For 14 crystals of space group P-4m2, the formation energy and volume per atom given in the table were obtained from SevenNet-l3i5 calculations performed with SevenNet.

| crystal | formation energy (eV/atom) | volume per atom (Å³) |
|---|---|---|
| Al2AsP | -0.5737 | 22.0 |
| MgZn5O6 | -1.6308 | 12.4 |
| ZrHfO4 | -3.4007 | 11.5 |
| NbCo3Cu3Os | 0.2100 | 12.4 |
| Ga2SbAs | -0.2190 | 26.6 |
| TaSiC2 | -0.0115 | 12.4 |
| CoNi3PdPt3 | -0.0863 | 13.2 |
| In3AuP2Te2 | -0.2278 | 30.3 |
| Hf3SnO8 | -2.9933 | 11.5 |
| ZrHf2GeO8 | -2.8482 | 11.2 |
| Hf3NbS8 | -1.1413 | 20.4 |
| In3AgAs2Se2 | -0.3358 | 29.3 |
| MnFeCo3Ni3 | -0.0444 | 11.0 |
| MgCdTe2 | -0.6755 | 35.4 |

The formation energy does not follow the volume per atom in any evident way across this set. Of all entries, NbCo3Cu3Os shows the highest formation energy, 0.2100 eV/atom, and ZrHfO4 the lowest, -3.4007 eV/atom. The present calculations say nothing about whether all of these crystals can be made, and some have so far been described only on paper.